### Mean nearest-neighbour distance, minimum direct gap and ionisation energy across a set of films with (0001) faces

In this section we turn to 9 films with (0001) faces, whose mean nearest-neighbour distance, minimum direct gap and ionisation energy were calculated with PBEsol using Quantum ESPRESSO and are set out in the table below.

| crystal | crystal structure | film | mean nearest-neighbour distance (Å) | minimum direct gap (eV) | ionisation energy (eV) |
|---|---|---|---|---|---|
| SiO2(0001) | P3_121 | 16.4 Å | 1.6053 | 3.9 | 8.4 |
| Al2O3(0001) | R-3c | 6.5 Å | 1.7844 | 5.1 | 7.1 |
| MgTiO3(0001) | R-3 | 4.6 Å | 1.8989 | 3.5 | 5.0 |
| Cu3AuO2(0001) | R-3m | 5.8 Å | 1.9001 | 0.6 | 5.6 |
| SnO2(0001) | P3_221 | 10.4 Å | 1.9445 | 1.8 | 7.4 |
| Y2O3(0001) | R-3c | 10.0 Å | 2.1570 | 2.6 | 3.6 |
| Bi2O3(0001) | R-3c | 4.6 Å | 2.1651 | 1.9 | 4.6 |
| In2S3(0001) | R-3c | 5.9 Å | 2.4474 | 1.3 | 5.9 |
| CaZn2Sb2(0001) | – | 8 Å, Zn at the surface | 2.8112 | 0.2 | 5.1 |

Among these crystals the minimum direct gap is largest for Al2O3(0001), at 5.1 eV, and smallest for CaZn2Sb2(0001), at 0.2 eV. The minimum direct gap and the mean nearest-neighbour distance tend to run in opposite directions: where the minimum direct gap is larger, the mean nearest-neighbour distance is mostly smaller. The tendency does not hold everywhere. Compared with Cu3AuO2(0001), Bi2O3(0001) has the larger minimum direct gap (1.9 eV against 0.6 eV) but a mean nearest-neighbour distance that is larger, 2.1651 Å against 1.9001 Å.